## Density of states near the Fermi level and maximum atomic spin moment for a set of crystals of three elements

We calculate the density of states near the Fermi level and maximum atomic spin moment of 8 crystals of three elements. We use optB88-vdW and run the calculations in SIESTA. The table below shows the results. We take the structures as relaxed with PBEsol. We list the mean atomic mass for comparison. It comes from the formula, not from the calculations.

| crystal | mean atomic mass (u) | DOS within 0.2 eV of the Fermi level (states/eV per atom) | max. spin moment of an atom (μB) |
|---|---|---|---|
| NiPd2Pt (Pmm2) | 116.7 | 1.6 | 0.85 |
| CoAg2Sn (F-43m) | 98.3 | 0.7 | 0.82 |
| Fe3ReN (Pm-3m) | 73.6 | 1.3 | 1.45 |
| Fe5Co4Pt (P4/mmm) | 71.0 | 0.8 | 2.78 |
| TiFe3N (Pm-3m) | 45.9 | 0.7 | 0.66 |
| NbRuO4 (Cmmm) | 43.0 | 0.7 | 0.00 |
| TiCrB3 (Cmcm) | 26.5 | 0.4 | 1.11 |
| Mg4VN4 (P-43m) | 22.7 | 0.3 | 1.00 |

Fe5Co4Pt has the largest maximum atomic spin moment in the table, at 2.78 μB. NbRuO4 has the smallest, at 0.00 μB. We find no clear link between the maximum atomic spin moment and the density of states near the Fermi level in these crystals. The mean maximum atomic spin moment is 1.63 μB for the 3 crystals that contain iron and 0.76 μB for all others.